**Point defects in crystals that contain gallium: calculated substitution energy, change in volume per atom and distance to the site's neighbours**

For this exercise we take 13 point defects in crystals that contain gallium and tabulate their substitution energy, change in volume per atom and distance to the site's neighbours, values that were calculated with PBEsol using the unnamed code.

| crystal | crystal structure | defect | substitution energy (eV) | change in volume (%) | mean distance to neighbours (Å) |
|---|---|---|---|---|---|
| LaGaO3 | R-3c | Hg-doped, cell of 30 atoms | 6.455 | 4.67 | 2.19 |
| MgGa2SiN4 | I-42m | Cd-doped, cell of 40 atoms | 3.698 | 1.83 | 2.17 |
| Al3GaP2N2 | P3m1 | In-doped, cell of 32 atoms | 0.560 | 1.78 | 2.21 |
| Ga6P5N | Cm | Sn-doped, cell of 36 atoms | 0.892 | 1.48 | 2.26 |
| Ga3AlN4 | P3m1 | C-doped, cell of 32 atoms | 3.564 | 0.67 | 1.96 |
| Ga2In5As5P2 | R3m | Ge-doped, cell of 42 atoms | 1.367 | 0.59 | 2.54 |
| Ga4InAs5 | R3m | Mg-doped, cell of 40 atoms | 0.307 | 0.46 | 2.54 |
| Al4Ga2Sb5As | P3m1 | Mg-doped, cell of 48 atoms | 0.345 | 0.43 | 2.73 |
| HfGaNi | P-62m | Li-doped, cell of 27 atoms | 1.678 | −0.03 | 2.57 |
| Ga2AgAsSe2 | I-4m2 | Zn-doped, cell of 30 atoms | 0.382 | −0.53 | 2.44 |
| GaIn3P4 | Cm | Ti-doped, cell of 32 atoms | 0.012 | −0.69 | 2.40 |
| ZnGaAu | P-62m | Cu-doped, cell of 27 atoms | 0.226 | −1.87 | 2.57 |
| Ga3InP4 | Amm2 | Zn-doped, cell of 32 atoms | 0.295 | −1.90 | 2.32 |

There is a general tendency for the substitution energy to be higher in crystals whose change in volume per atom is larger, even if not every pair follows it. One exception is In-doped Al3GaP2N2 compared with Li-doped HfGaNi. Its change in volume per atom of 1.78 % exceeds the −0.03 % of Li-doped HfGaNi, while its substitution energy of 0.560 eV is lower than the 1.678 eV of Li-doped HfGaNi. We find another departure from the pattern in Mg-doped Ga4InAs5 and Zn-doped Ga2AgAsSe2. With 0.46 %, the change in volume per atom of Mg-doped Ga4InAs5 is larger than the −0.53 % of Zn-doped Ga2AgAsSe2, and yet the substitution energy of Mg-doped Ga4InAs5, 0.307 eV, is lower than that of Zn-doped Ga2AgAsSe2, 0.382 eV. All defects considered here are neutral, and their energies are given for atoms exchanged with the pure elements.